Point defects in crystals that contain selenium: maximum shift of a host atom and outward shift of the neighbours

Calculated values of the maximum shift of a host atom and outward shift of the neighbours for 20 point defects in crystals that contain selenium are collected in the table. The calculations used PBE+D3(BJ) in VASP 6.6.1.

```
crystal     crystal structure                                                                  defect  max. shift of a host atom (Å)  mean outward shift of neighbours (Å)
Sc3Se3N                 P-62m                                             N vacancy, cell of 27 atoms                          0.216                                  0.22
Nb2W2Se3S5               P3m1                S-on-W antisite (next to 3 S and 3 Se), cell of 36 atoms                          0.189                                  0.13
TeSe5                      C2                       Te-on-Se antisite (site 2 of 6), cell of 36 atoms                          0.118                                  0.11
TiMoSeS3                 P3m1                                     Se-on-Mo antisite, cell of 24 atoms                          0.136                                  0.10
GeSnSe3S                 P3m1                                     Sn-on-Ge antisite, cell of 24 atoms                          0.094                                  0.09
W2SeS3                   P3m1               Se-on-W antisite (next to 3 S and 3 Se), cell of 24 atoms                          0.152                                  0.07
TiSn3Se3S5               P3m1                               S vacancy (site 1 of 5), cell of 35 atoms                          0.689                                  0.04
HfSe2               CdI2 type  Hf vacancy, −1.5% biaxial strain in the (0001) plane, cell of 26 atoms                          0.053                                  0.04
Hf2TeSe2S                P3m1                              Se vacancy (site 1 of 2), cell of 23 atoms                          0.037                                  0.04
NbMoSe3S                 P3m1                                            Nb vacancy, cell of 23 atoms                          0.142                                  0.04
WMo3Se2S6                Pmm2               S-on-Mo antisite (next to 2 S and 4 Se), cell of 24 atoms                          0.120                                  0.03
W3Se2S4                  P3m1                        Se-on-S antisite (site 4 of 4), cell of 36 atoms                          0.032                                  0.03
TiSnSeS3                 P3m1                                            Ti vacancy, cell of 23 atoms                          0.138                                  0.03
WMoTeSe3                 P3m1                              W vacancy (next to 6 Se), cell of 35 atoms                          0.064                                  0.01
ZrHfSe4                 P-3m1                                            Hf vacancy, cell of 23 atoms                          0.063                                 −0.04
W3MoTe2Se6               P3m1                       Se-on-Te antisite (site 1 of 2), cell of 36 atoms                          0.043                                 −0.04
Ti2Pt3Se10              P-3m1                                            Ti vacancy, cell of 44 atoms                          0.232                                 −0.05
TiSn2Se6                P-3m1                                            Sn vacancy, cell of 35 atoms                          1.049                                 −0.08
Sn2SeS3                    Pm                     Sn vacancy (next to 4 S and 2 Se), cell of 23 atoms                          1.804                                 −0.14
YNbSe4                  P-6m2                                      Nb-on-Y antisite, cell of 24 atoms                          0.216                                 −0.22
```

The N vacancy in Sc3Se3N has the largest outward shift of the neighbours in the table, 0.22 Å, and the Nb-on-Y antisite in YNbSe4 the smallest, −0.22 Å. For these crystals, the maximum shift of a host atom does not follow the outward shift of the neighbours in any clear way.